# Calculated surface energy and mean nearest-neighbour distance for films with (0001) faces

Calculated values of surface energy and mean nearest-neighbour distance follow for 10 films with (0001) faces. Method: PBEsol. Program: Quantum ESPRESSO.

```
crystal,crystal structure,film,surface energy (J/m²),mean nearest-neighbour distance (Å)
PtIr3(0001),P6_3/mmc,4.5 Å,2.181,2.6489
Al2O3(0001),P3_121,8.3 Å,1.478,1.7108
Ru(0001),hcp,10.6 Å,3.056,2.5859
Rb3Sb(0001),P6_3/mmc,22.3 Å,0.175,3.6672
Li2MgPb(0001),P6_3/mmc,17.3 Å,0.327,2.8465
WPb2(0001),P6_222,5.0 Å,0.560,2.7932
LiFe6Ge4(0001),R-3m,19.2 Å,1.755,2.4280
Sb(0001),R-3m,14.7 Å,0.282,2.9190
Ni(0001),hcp,10.0 Å,2.239,2.4335
WSi2(0001),P6_222,11.0 Å,2.200,2.4965
```

The surface energy ranges from 0.175 J/m² for Rb3Sb(0001) to 3.056 J/m² for Ru(0001). Sorting by surface energy roughly reverses the order by mean nearest-neighbour distance. A higher surface energy mostly means a smaller mean nearest-neighbour distance. An exception: Ru(0001) has a higher surface energy than Al2O3(0001) (3.056 J/m², 1.478 J/m²), but a larger mean nearest-neighbour distance (2.5859 Å, 1.7108 Å).